In a series of GPAW calculations with PBE, the band gaps were determined for 8 crystals of space group Pmn2_1, and the table summarizes the outcome. Before these calculations, the crystal structures had been relaxed with PBEsol. The column giving the mean atomic mass is determined by the formula of each crystal rather than by the calculations.

```
crystal,band gap (eV),mean atomic mass (u)
TiNbO4,0.000,34.1
CaPbH4,0.000,41.9
GaInAs2,0.000,83.6
LiCuI2,2.060,81.1
MgCu2SiSe4,0.940,61.9
LiCuBr2,1.512,57.6
ZnCu2PbS4,0.000,66.0
LiCuCl2,1.707,35.3
```

The band gap shows no uniform direction along LiCuCl2 1.707 eV, LiCuBr2 1.512 eV, LiCuI2 2.060 eV, even though only one element descends through its group in this series. Sorting the crystals by mean atomic mass does not bring their band gap into any recognizable order. For the 3 crystals that contain lithium, the mean band gap is 1.760 eV, and for all other crystals in the table it is 0.188 eV. As a rule, PBE underestimates band gaps compared with measurement.